We begin with a table of 11 crystals that contain sulfur and their minimum direct gaps. The values come from calculations with rev-vdW-DF2, carried out in CP2K 2026.2. These calculations start from structures that had been relaxed with PBE+D3(BJ), not with the method used for the values themselves. Unlike the other columns, the mean atomic mass does not come from the calculations but from the formula of each crystal.

| crystal | mean atomic mass (u) | minimum direct gap (eV) |
|---|---|---|
| ZrHf2Ti2S10 (C2) | 58 | 0.68 |
| ZrSnSe2S2 (P-3m1) | 72 | 0.78 |
| HfS2 (CdI2 type) | 81 | 1.82 |
| IrS2 (Pnma) | 85 | 0.61 |
| W4SeS7 (R3m) | 87 | 1.64 |
| Hf2SeS3 (Cm) | 89 | 0.34 |
| W2SeS3 (Pmm2) | 90 | 1.22 |
| W2SeS3 (Pm) | 90 | 1.57 |
| WSeS (P-6m2) | 98 | 0.97 |
| W2TeS3 (P-3m1) | 99 | 1.55 |
| ReSeS (P-1) | 99 | 1.22 |

The minimum direct gap and the mean atomic mass seem to vary independently of each other in this table. If we take the 5 crystals that contain tungsten, their mean minimum direct gap is 1.39 eV. For the remaining crystals it is 0.91 eV.